The calculated band gaps of a set of crystals of space group C2

Using PBEsol in Quantum ESPRESSO, we calculated the band gaps of 10 crystals of space group C2, and the results are collected in the table below. The mean atomic mass in the table is not a calculated result, but follows directly from each formula.

```
crystal      mean atomic mass (u)  band gap (eV)
Ti2SnO6                     34.49           3.65
KLiNb2O6                    32.78           3.63
Li6HS2Cl                    14.22           3.15
GeSnO4                      42.56           2.48
AlGa2P3                     43.23           1.48
CsRbGeI3Br3                101.27           0.00
NbNiSi2Ge2                  58.84           0.00
Ga2In3Sb5                  109.27           0.00
Ga2In3As5                   85.85           0.00
TaNbAl6                     54.47           0.00
```

Those 3 crystals that contain oxygen come out at 3.25 eV for the mean band gap, and the remaining crystals at 0.66 eV. As a loose trend, the mean atomic mass is lower in those crystals whose band gap is larger. The comparison of Ti2SnO6 with Li6HS2Cl goes against the trend. With 3.65 eV to 3.15 eV, Ti2SnO6 has the larger band gap, but with 34.49 u to 14.22 u, its mean atomic mass is the higher of the two.

Band gaps calculated with PBEsol are usually smaller than measured ones.